## Computed lattice parameter a, density and formation energy for a set of crystals of space group P4/mnc

The table below lists the lattice parameter a, density and formation energy of 6 crystals of space group P4/mnc. All values were calculated with MACE-MPA-0 in MACE.

| crystal | a (Å) | density (g/cm³) | formation energy (eV/atom) |
|---|---|---|---|
| Na2SnCl6 | 7.54 | 2.429 | −1.44 |
| Ag2SnCl6 | 8.09 | 3.411 | −0.83 |
| Rb2SnCl6 | 7.35 | 2.911 | −1.62 |
| K2SnCl6 | 7.18 | 2.489 | −1.59 |
| K2SnI6 | 8.09 | 3.963 | −1.01 |
| K2SnBr6 | 7.65 | 3.437 | −1.36 |

When we compare lattice parameter a and formation energy, we find that the two tend to rise together: a larger lattice parameter a mostly goes with a higher formation energy. The tendency does not hold for every pair. Compare Rb2SnCl6 and K2SnCl6: Rb2SnCl6 has the larger lattice parameter a (7.35 Å against 7.18 Å), while its formation energy is lower (−1.62 eV/atom against −1.59 eV/atom). In the series K2SnCl6 7.18 Å, K2SnBr6 7.65 Å, K2SnI6 8.09 Å, a single element is replaced by the next one down its group, and each replacement raises the lattice parameter a.